The table below lists the change in volume per atom and distance to the site's neighbours of 7 indium-doped crystals that contain oxygen, all calculated with PBEsol in VASP.

| crystal | crystal structure | defect | change in volume (%) | mean distance to neighbours (Å) |
|---|---|---|---|---|
| Al2O3 | R-3c | In-doped, cell of 40 atoms | 2.964 | 2.114 |
| HfSnO4 | Pmn2_1 | In-doped, cell of 24 atoms | 1.431 | 2.157 |
| ZnAl2SnO6 | P-3m1 | In-doped, cell of 40 atoms | 0.932 | 2.054 |
| MgZnO2 | R-3m | In-doped, cell of 28 atoms | 4.607 | 2.216 |
| ZnO | zinc blende | In-doped, cell of 32 atoms | 2.572 | 2.090 |
| HfTiO4 | I-4m2 | In-doped, cell of 30 atoms | 1.004 | 2.148 |
| MgZnSi2O6 | R3 | In-doped, cell of 40 atoms | 4.131 | 2.246 |

On the whole, crystals with a larger change in volume per atom also have a larger distance to the site's neighbours, although the pattern is not perfect. One exception concerns In-doped Al2O3 and In-doped HfSnO4. The change in volume per atom is larger for In-doped Al2O3 (2.964 %) than for In-doped HfSnO4 (1.431 %), while the distance to the site's neighbours of In-doped Al2O3, at 2.114 Å, is smaller than that of In-doped HfSnO4, at 2.157 Å. If the table is split into the 4 crystals that contain zinc and the remainder, the mean change in volume per atom is 3.061 % for the first group and 1.800 % for the second.